Each of the 8 point defects in crystals that contain germanium in the table was calculated with PBEsol in VASP 6.6.1, and the columns give the resulting substitution energy, change in volume per atom and distance to the site's neighbours.

| crystal | crystal structure | defect | substitution energy (eV) | change in volume (%) | mean distance to neighbours (Å) |
|---|---|---|---|---|---|
| GeSb2Te4 | R-3m | Li-doped, cell of 28 atoms | -1.047 | -0.845 | 2.8929 |
| CdGeAsP | R3m | Se-doped, cell of 28 atoms | -0.928 | 0.511 | 2.5750 |
| ScTaGe2Te2 | P4mm | Ga-doped, cell of 24 atoms | 0.067 | -0.348 | 2.7499 |
| SiGe3 | P3m1 | Sn-doped, cell of 36 atoms | 0.284 | 1.394 | 2.5716 |
| Si3Ge | Cmcm | B-doped, cell of 32 atoms | 0.818 | -2.836 | 2.0829 |
| Si7Ge | P3m1 | Bi-doped, cell of 32 atoms | 1.568 | 1.865 | 2.6209 |
| HfTiSi3Ge | Cm | Mg-doped, cell of 24 atoms | 2.555 | 1.716 | 2.7344 |
| Mg2GeSnO6 | R3 | Bi-doped, cell of 40 atoms | 3.519 | 4.031 | 2.2124 |

Crystals with a higher substitution energy mostly have a larger change in volume per atom as well, though not without exception. Against this tendency, B-doped Si3Ge combines a higher substitution energy than Se-doped CdGeAsP (0.818 eV against -0.928 eV) with a change in volume per atom that is smaller (-2.836 % against 0.511 %). The substitution energy ranges from -1.047 eV for Li-doped GeSb2Te4 to 3.519 eV for Bi-doped Mg2GeSnO6. The defects are neutral, and their energies refer to atoms exchanged with the pure elements.